## Table of distance to the site's neighbours, maximum atomic spin moment and maximum gap near the Fermi level for point defects in crystals that contain lanthanum

Listed below are the distance to the site's neighbours, maximum atomic spin moment and maximum gap near the Fermi level of 8 point defects in crystals that contain lanthanum. All values were calculated with PBEsol using the unnamed code.

```
crystal    crystal structure                      defect  mean distance to neighbours (Å)  max. spin moment of an atom (μB)  max. gap near the Fermi level (eV)
LaFeBi2O6                 R3  Cd-doped, cell of 30 atoms                             2.44                              3.71                                 0.5
LiLa2FeO6                R-3                     16.7% S                             2.35                              2.22                                 0.4
Ba2LaRuO6                R-3   F-doped, cell of 30 atoms                             2.15                              1.54                                 1.1
La2Ti2O7              Cmc2_1                     3.57% N                             1.89                              0.51                                 1.8
LaVO4                 P2_1/c  Ti-doped, cell of 24 atoms                             1.81                              0.30                                 3.3
Ba2LaTaO6               C2/m  Ag-doped, cell of 40 atoms                             2.42                              0.26                                 3.2
LaAlO3                  R-3c  Zn-doped, cell of 70 atoms                             2.00                              0.12                                 3.9
LaNbO4                I4_1/a                    12.5% Hf                             1.98                              0.10                                 4.0
```

The maximum gap near the Fermi level mostly decreases as the maximum atomic spin moment increases. Cd-doped LaFeBi2O6 does not follow this tendency. Compared with LiLa2FeO6 with 16.7% S, it has the larger maximum atomic spin moment (3.71 μB against 2.22 μB), but the larger maximum gap near the Fermi level (0.5 eV against 0.4 eV). The maximum atomic spin moment ranges from 0.10 μB for LaNbO4 with 12.5% Hf to 3.71 μB for Cd-doped LaFeBi2O6.